## Data on elastic constant C11, mean nearest-neighbour distance and shear modulus for crystals of space group P3m1

For 12 crystals of space group P3m1, the table reports elastic constant C11, mean nearest-neighbour distance and shear modulus. All entries come from SevenNet-0+D3(BJ) calculations run in SevenNet.

| crystal | C11 (GPa) | mean nearest-neighbour distance (Å) | shear modulus (GPa) |
|---|---|---|---|
| Ga7InSe7S | 80.9 | 2.47 | 16.2 |
| Al4Te2SeS | 66.6 | 2.50 | 13.5 |
| GaInTeSe | 48.5 | 2.63 | 8.2 |
| HfSeS | 115.6 | 2.58 | 25.5 |
| CaInAs | 74.4 | 2.83 | 18.2 |
| ZrTiSe2S2 | 114.6 | 2.53 | 20.0 |
| Ga6In2Se5S3 | 77.9 | 2.47 | 14.6 |
| GaIn3Se3S | 71.5 | 2.58 | 14.2 |
| Zn4TeSe3 | 86.8 | 2.48 | 18.8 |
| Al4Se3S | 69.1 | 2.41 | 12.8 |
| Sb2TeSe | 70.2 | 2.94 | 12.9 |
| AlGa3In2Sb6 | 62.3 | 2.69 | 14.0 |

HfSeS has the highest elastic constant C11 in the table, at 115.6 GPa, and GaInTeSe the lowest, at 48.5 GPa. In general, a higher shear modulus goes with a higher elastic constant C11 in this table. For AlGa3In2Sb6 (shear modulus 14.0 GPa, elastic constant C11 62.3 GPa) and Al4Se3S (shear modulus 12.8 GPa, elastic constant C11 69.1 GPa), the tendency fails: the higher shear modulus belongs to AlGa3In2Sb6, yet its elastic constant C11 is lower. Averaged over the 6 crystals that contain indium, the elastic constant C11 is 69.2 GPa. For the rest, it is 87.1 GPa.